### Crystals that contain antimony, transverse speed of sound, longitudinal speed of sound, formation energy and estimated Vickers hardness

Listed below are transverse speed of sound, longitudinal speed of sound, formation energy and estimated Vickers hardness of 6 crystals that contain antimony. All values were calculated with r2SCAN using VASP.

```
crystal    structure  transverse speed of sound (km/s)  longitudinal speed of sound (km/s)  formation energy (eV/atom)  estimated Vickers hardness (GPa)
In4SbAs2P      P-42m                              2.24                                4.09                       −0.32                               4.1
InAlSb2         P3m1                              2.32                                4.14                       −0.23                               4.0
Al3GaSb4       P-43m                              2.69                                4.68                       −0.25                               4.9
AlInSbP         P3m1                              2.69                                4.83                       −0.33                               4.9
Ga6SbAsP4       C222                              3.31                                5.60                       −0.42                               7.7
GaB2SbAs2       P3m1                              3.69                                5.98                        0.05                              11.4
```

In these data, transverse speed of sound does not follow formation energy in any clear way.